### Computed data for crystals with the rock-salt structure: volume per atom and electron mean free path at 300 K

All values in the table were calculated with r2SCAN in the unnamed plane-wave code and give the volume per atom and electron mean free path at 300 K of 11 crystals with the rock-salt structure.

| crystal | volume per atom (Å³) | electron mean free path at 300 K (nm) |
|---|---|---|
| NiH | 6.2 | 15 |
| TiN | 9.5 | 4 |
| HfN | 11.6 | 4 |
| ZrN | 12.1 | 5 |
| HfB | 14.0 | 8 |
| ZrB | 14.8 | 7 |
| SnP | 21.4 | 10 |
| SnAs | 23.7 | 10 |
| GaTe | 25.2 | 6 |
| SnSb | 28.9 | 10 |
| InTe | 30.2 | 5 |

Across the table, the volume per atom gives no clear indication of the electron mean free path at 300 K.